The minimum direct gap and formation energy of crystals of space group Amm2 from calculation

For each of 13 crystals of space group Amm2, the table gives the minimum direct gap and formation energy as calculated with PBE in VASP 6.6.1.

| crystal | minimum direct gap (eV) | formation energy (eV/atom) |
|---|---|---|
| MgCd2HgSe4 | 0.3 | -0.67 |
| Ba2LaNbO6 | 2.6 | -2.95 |
| CsHf2AlS5O | 1.4 | -1.49 |
| Ba2VSbO6 | 2.9 | -2.40 |
| Cd4SeS3 | 0.8 | -0.63 |
| MgCd2SnO4 | 0.9 | -1.36 |
| NbPb2AsO6 | 2.0 | -1.69 |
| KHf2AlS5O | 1.3 | -1.51 |
| RbHf2AlS5O | 1.3 | -1.51 |
| Ba3Ti2PbO9 | 1.7 | -2.63 |
| KNa2S3 | 1.6 | -0.85 |
| Sr2HfPbO6 | 1.1 | -2.49 |
| La3AlO6 | 3.1 | -3.26 |

The minimum direct gap and the formation energy tend to move in opposite directions in this set. The tendency does not hold for KNa2S3 and Sr2HfPbO6. With 1.6 eV against 1.1 eV, KNa2S3 has the larger minimum direct gap, but its formation energy, -0.85 eV/atom, is higher than that of Sr2HfPbO6, -2.49 eV/atom. Comparing Ba2VSbO6 with Ba3Ti2PbO9 gives another exception, since for Ba2VSbO6 a larger minimum direct gap (2.9 eV against 1.7 eV) comes together with a formation energy that is higher (-2.40 eV/atom against -2.63 eV/atom). Crystals that contain cadmium (3 of them) average 0.7 eV in minimum direct gap, while the others average 1.9 eV. Of the crystals in the table, La3AlO6 has the largest minimum direct gap, at 3.1 eV, and MgCd2HgSe4 has the smallest minimum direct gap, at 0.3 eV.